For 10 crystals that contain gallium, the band gaps were calculated with revPBE, using GPAW. The results are given in the following table. The crystal structures had been relaxed beforehand with a different method, PBEsol. Mean atomic masses follow from the formulas alone and are not part of the computed results.

```json
[
  {"crystal": "AlGa3In2Sb6 (P31m)", "mean atomic mass (u)": 99.7, "band gap (eV)": 0.00},
  {"crystal": "Ga2TeSe (R-3m)", "mean atomic mass (u)": 86.5, "band gap (eV)": 0.00},
  {"crystal": "Ga5Sb4As (Cm)", "mean atomic mass (u)": 91.1, "band gap (eV)": 0.00},
  {"crystal": "GaSb (zinc blende)", "mean atomic mass (u)": 95.7, "band gap (eV)": 0.17},
  {"crystal": "Ga2AsP (P3m1)", "mean atomic mass (u)": 61.3, "band gap (eV)": 1.01},
  {"crystal": "AlGa2InP4 (Pm)", "mean atomic mass (u)": 50.6, "band gap (eV)": 1.36},
  {"crystal": "AlGa5P6 (Cm)", "mean atomic mass (u)": 46.8, "band gap (eV)": 1.68},
  {"crystal": "ZrGa2PbO6 (R32)", "mean atomic mass (u)": 53.4, "band gap (eV)": 1.83},
  {"crystal": "AlGa2N3 (Cm)", "mean atomic mass (u)": 34.7, "band gap (eV)": 2.55},
  {"crystal": "GaAl3N4 (P-43m)", "mean atomic mass (u)": 25.8, "band gap (eV)": 3.46}
]
```

A mean band gap of 0.06 eV is found for the 3 crystals that contain antimony, and one of 1.70 eV for the others. A higher mean atomic mass mostly goes together with a smaller band gap in this table. Against the tendency, GaSb shows a higher mean atomic mass than Ga2TeSe (95.7 u against 86.5 u) together with a larger band gap (0.17 eV against 0.00 eV).